Crystals of space group Amm2: volume per atom and density

For 15 crystals of space group Amm2, the volume per atom and density were calculated with PBEsol, using CP2K, and are given in the following table. The mean atomic mass is determined by the formula alone and requires no calculation.

<table>
<tr><th>crystal</th><th>volume per atom (Å³)</th><th>mean atomic mass (u)</th><th>density (g/cm³)</th></tr>
<tr><td>KZr2AlO6</td><td>18.2</td><td>34</td><td>3.1</td></tr>
<tr><td>LiNbO3</td><td>12.4</td><td>30</td><td>3.9</td></tr>
<tr><td>BaTiS3</td><td>21.9</td><td>56</td><td>4.3</td></tr>
<tr><td>Y2Al2SiGe</td><td>19.8</td><td>55</td><td>4.6</td></tr>
<tr><td>BaCaZr2O6</td><td>14.5</td><td>46</td><td>5.2</td></tr>
<tr><td>La2CoPdSi4</td><td>18.6</td><td>69</td><td>6.2</td></tr>
<tr><td>Zr3V2MoSi3</td><td>16.3</td><td>62</td><td>6.3</td></tr>
<tr><td>SrZr2PbO6</td><td>14.5</td><td>57</td><td>6.6</td></tr>
<tr><td>TiPtSi4</td><td>14.1</td><td>59</td><td>7.0</td></tr>
<tr><td>ZrPtSi4</td><td>15.3</td><td>66</td><td>7.2</td></tr>
<tr><td>HfPtSi4</td><td>15.1</td><td>81</td><td>8.9</td></tr>
<tr><td>Ni3PtSi2Ge2</td><td>13.1</td><td>72</td><td>9.1</td></tr>
<tr><td>Hf3TiO8</td><td>10.5</td><td>59</td><td>9.4</td></tr>
<tr><td>Hf3SnO8</td><td>11.1</td><td>65</td><td>9.8</td></tr>
<tr><td>Hf3NbO8</td><td>10.6</td><td>63</td><td>9.9</td></tr>
</table>

The volume per atom and the density tend to move in opposite directions across the table. An exception is ZrPtSi4 compared with LiNbO3. Although ZrPtSi4 has the larger volume per atom, 15.3 Å³ against 12.4 Å³, its density of 7.2 g/cm³ is higher than the 3.9 g/cm³ of LiNbO3. The greater density of ZrPtSi4 follows from the mass of its atoms alone. Its mean atomic mass is 66 u, against 30 u for LiNbO3, and this outweighs the larger volume per atom of ZrPtSi4. For TiPtSi4 14.1 Å³, ZrPtSi4 15.3 Å³, HfPtSi4 15.1 Å³, in which one element moves down its group, the volume per atom shows no uniform trend. Of the crystals listed, 4 contain hafnium. Their mean volume per atom is 11.8 Å³, while that of the others is 16.2 Å³. With respect to the volume per atom, the extremes are BaTiS3 at 21.9 Å³ and Hf3TiO8 at 10.5 Å³.